The numbers below are calculated, not measured. They give maximum atomic spin moment and maximum gap near the Fermi level for 20 point defects in crystals that contain lead, from r2SCAN runs in VASP 6.6.1.

| crystal | crystal structure | defect | max. spin moment of an atom (μB) | max. gap near the Fermi level (eV) |
|---|---|---|---|---|
| PbSb2S3O3 | Cm | Sb vacancy, cell of 26 atoms | 0.300 | 0.72 |
| PbTiO3 | P4mm | 25% In | 0.424 | 0.78 |
| CaMo2PbO8 | I-4 | Mo vacancy (site 2 of 2), cell of 23 atoms | 0.726 | 1.32 |
| Ti2SnPb3O9 | P4mm | H interstitial, cell of 31 atoms | 0.257 | 0.32 |
| PbO | – | 25% Al, sheet | 0.144 | 2.25 |
| KNaLi6Pb2O8 | P1 | Pb vacancy (site 1 of 2), cell of 35 atoms | 0.720 | 0.86 |
| CuPb2TeO6 | I4/m | N-doped, cell of 50 atoms | 0.672 | 0.82 |
| Pb2SO5 | C2/m | 25% In | 0.445 | 0.98 |
| BaPbO3 | Imma | Pb vacancy, cell of 29 atoms | 0.590 | 0.36 |
| PbTe | rock salt | Mn-doped, cell of 32 atoms | 4.468 | 1.04 |
| Pb3O4 | Pbam | Bi-doped, cell of 28 atoms | 0.154 | 0.20 |
| SnPbF4 | C222_1 | Sb-doped, cell of 24 atoms | 0.261 | 2.31 |
| ZrTiPb2O6 | I4mm | 8.33% F | 0.532 | 2.66 |
| Li2GePbS4 | I-42m | Sb-doped, cell of 32 atoms | 0.130 | 1.42 |
| CuPbAsO4 | P-1 | Cu-on-Pb antisite, cell of 28 atoms | 0.495 | 2.10 |
| Ba2TiPbO6 | Fm-3m | N-doped, cell of 30 atoms | 0.611 | 0.66 |
| PbSe | rock salt | 3.7% Hf | 0.000 | 0.90 |
| PbCl2 | fluorite | Cu interstitial, cell of 25 atoms | 0.241 | 0.66 |
| GaPbBO4 | Pnma | Ga vacancy, cell of 27 atoms | 0.565 | 2.78 |
| TaFePb2O6 | Fm-3m | Fe-on-Ta antisite, cell of 40 atoms | 4.159 | 0.25 |

The maximum atomic spin moment ranges from 0.000 μB for PbSe with 3.7% Hf to 4.468 μB for Mn-doped PbTe. I looked for a relation between maximum atomic spin moment and maximum gap near the Fermi level. In this table there isn't a clear one. Compare the H interstitial in Ti2SnPb3O9 and Sb-doped SnPbF4. Their maximum atomic spin moments are close, 0.257 μB and 0.261 μB. Their maximum gaps near the Fermi level, 0.32 eV and 2.31 eV, are clearly apart.